Each row is one of 9 crystals that contain lead, and the columns give the formation energy and band gap. The numbers are calculated, using r2SCAN as implemented in VASP 6.6.1.

| crystal | structure | formation energy (eV/atom) | band gap (eV) |
|---|---|---|---|
| BaZr2PbO6 | I-42m | −3.1949 | 3.799 |
| Sc2PbB2Se7 | R32 | −0.7556 | 2.182 |
| Cs2SnPbCl6 | Fm-3m | −1.6875 | 1.673 |
| MgPb2SeS2 | I4/mmm | −0.9172 | 1.374 |
| BePbS2 | P3m1 | −0.6774 | 1.034 |
| SiSnPb2As4 | I-4 | 0.0082 | 0.301 |
| ZnPb2TeSe2 | Immm | −0.4805 | 0.000 |
| Pb9C | I-4 | 0.3579 | 0.000 |
| HgPbTeS | R3m | −0.3131 | 0.000 |

As a rough pattern, crystals with a larger band gap tend to have a lower formation energy, though not every pair follows it. Not every pair fits. For SiSnPb2As4 the band gap is 0.301 eV and for ZnPb2TeSe2 it is 0.000 eV, so SiSnPb2As4 is ahead there. Its formation energy, however, is higher: 0.0082 eV/atom for SiSnPb2As4, −0.4805 eV/atom for ZnPb2TeSe2. Keep in mind that a calculation of this kind cannot show whether each of these crystals can actually be made. Some of them exist only on paper.